Calculations with SevenNet-0, carried out in SevenNet 0.13.0, provide the mean nearest-neighbour distance and surface energy of the 18 films with (100) faces listed below.

| crystal | crystal structure | film | mean nearest-neighbour distance (Å) | surface energy (J/m²) |
|---|---|---|---|---|
| FeCo(100) | Cmmm | 8.3 Å | 2.448 | 2.699 |
| Co6Ru(100) | C2/m | 7.8 Å | 2.428 | 2.502 |
| HfSi4C5(100) | I-4 | 3.5 Å | 1.759 | 2.187 |
| CoRuSi2(100) | P2_1 | 9.2 Å | 2.318 | 1.888 |
| HfNi2Si2(100) | I4/mmm | 7.5 Å | 2.372 | 1.714 |
| Co3NiCu2(100) | C2/m | 6.2 Å | 2.416 | 1.577 |
| MgPd2Pt5(100) | I4/mmm | 9.7 Å | 2.733 | 1.555 |
| CoGe(100) | C2/m | 11.4 Å | 2.379 | 1.526 |
| Al5AsP4(100) | I-4 | 13.1 Å | 2.371 | 1.377 |
| AgAu3Pd2(100) | C2/m | 4.6 Å | 2.845 | 0.967 |
| Mn2Ga5(100) | P4/mbm | 8.7 Å | 2.572 | 0.900 |
| KCo2SbAs(100) | I4mm | 5.7 Å | 2.492 | 0.758 |
| Ba2IrO4(100) | I4/mmm | 6.0 Å | 2.225 | 0.757 |
| Al2O3(100) | C2/m | 11.6 Å | 1.800 | 0.586 |
| BaAl4(100) | I4/mmm | 13.7 Å | 2.860 | 0.562 |
| Ga2O3(100) | C2/m | 6.0 Å | 1.886 | 0.421 |
| AlFeF5(100) | Immm | 3.6 Å | 1.803 | 0.388 |
| K2MgCl4(100) | I4/mmm | 7.4 Å | 2.677 | 0.199 |

The mean nearest-neighbour distance ranges from 1.759 Å for HfSi4C5(100) to 2.860 Å for BaAl4(100). From these data, no systematic connection between mean nearest-neighbour distance and surface energy can be identified. A close match in mean nearest-neighbour distance does not imply a close match in surface energy. The mean nearest-neighbour distance of FeCo(100) is 2.448 Å and that of KCo2SbAs(100) is 2.492 Å, while the corresponding surface energies are 2.699 J/m² and 0.758 J/m².